# Summary of density and minimum direct gap for crystals of space group Cm that contain phosphorus

The following table gives the density and minimum direct gap of 8 crystals of space group Cm that contain phosphorus, as calculated in VASP with r2SCAN.

```
crystal    density (g/cm³)  minimum direct gap (eV)
In5As4P               5.38                    0.252
Al2InBP4              3.26                    0.750
In4AsP3               4.93                    0.815
AlGa3As3P             4.61                    1.411
AlGa2As2P             4.38                    1.818
Ga6AsP5               4.34                    1.822
Al3GaP4               2.79                    2.233
KPTeH2O3              3.12                    3.604
```

In most cases, a larger minimum direct gap goes together with a lower density. One exception: AlGa3As3P has a larger minimum direct gap than Al2InBP4 (1.411 eV against 0.750 eV), while the density of AlGa3As3P is higher (4.61 g/cm³ against 3.26 g/cm³). The largest minimum direct gap in the table belongs to KPTeH2O3 (3.604 eV), and the smallest belongs to In5As4P (0.252 eV).